Below are 12 point defects in crystals that contain sulfur with their gap between filled and empty levels and outward shift of the neighbours, each calculated with PBE using GPAW.

\begin{tabular}{lrrrr}
\hline
crystal & crystal structure & defect & gap between filled and empty levels (eV) & mean outward shift of neighbours (Å) \\
\hline
Au2S & Pn-3m & Au-on-S antisite, cell of 24 atoms & 0.000 & 0.252 \\
Ge2SeS & – & Ge vacancy (next to 1 S and 2 Se), sheet, cell of 31 atoms & 0.000 & 0.181 \\
Zn2TeS & P-4m2 & S vacancy, cell of 31 atoms & 1.470 & 0.114 \\
Zn2SeS & P-4m2 & Se-on-S antisite, cell of 32 atoms & 1.493 & 0.090 \\
WMoS4 & – & S-on-Mo antisite, sheet, cell of 36 atoms & 0.411 & 0.067 \\
RbYS2 & R-3m & S vacancy, cell of 27 atoms & 0.000 & 0.063 \\
PbS & rock salt & S vacancy, cell of 31 atoms & 0.000 & 0.019 \\
LiNbS2 & P6\_3/mmc & Li-on-Nb antisite, cell of 32 atoms & 0.000 & 0.016 \\
HfSeS & – & Se-on-S antisite, sheet, cell of 36 atoms & 0.665 & 0.015 \\
WSeS & – & S vacancy (site 2 of 3), sheet, cell of 26 atoms & 1.184 & -0.037 \\
ZnHgTeS & R3m & Hg vacancy, cell of 27 atoms & 0.000 & -0.118 \\
Cd4Hg2Se5S & P3m1 & Cd vacancy (site 4 of 4), cell of 35 atoms & 0.000 & -0.166 \\
\hline
\end{tabular}

Outward shift of the neighbours and gap between filled and empty levels show no clear relation in this table. The outward shift of the neighbours is largest for the Au-on-S antisite in Au2S (0.252 Å) and smallest for the Cd vacancy in Cd4Hg2Se5S (-0.166 Å).